Point defects in crystals that contain arsenic: change in volume per atom and distance to the site's neighbours

The following table covers 10 point defects in crystals that contain arsenic and gives their change in volume per atom and distance to the site's neighbours as calculated with PBEsol in VASP 6.6.1.

| crystal | crystal structure | defect | change in volume (%) | mean distance to neighbours (Å) |
|---|---|---|---|---|
| AlGaInAs3 | Imm2 | 16.7% Se | 2.7 | 2.64 |
| Ga3SbAsP | Imm2 | Cd-doped, cell of 30 atoms | 1.0 | 2.63 |
| AlIn4As5 | I-4m2 | 12.5% Mg | −0.6 | 2.61 |
| AlIn3As4 | R3m | 25% Si | −0.7 | 2.57 |
| Ga5InSb4As2 | P3m1 | S-doped, cell of 36 atoms | 0.4 | 2.56 |
| AlAs | wurtzite | Se-doped, cell of 36 atoms | 0.2 | 2.54 |
| Ga2AsP | P3m1 | 25% S | 1.2 | 2.46 |
| GaIn2AsP2 | P3m1 | 16.7% Si | −0.4 | 2.45 |
| Cu3AsS4 | P-43m | Ag-doped, cell of 32 atoms | 1.8 | 2.45 |
| BAs | zinc blende | Sb-doped, cell of 32 atoms | 1.8 | 2.21 |

The change in volume per atom gives no useful indication of the distance to the site's neighbours here.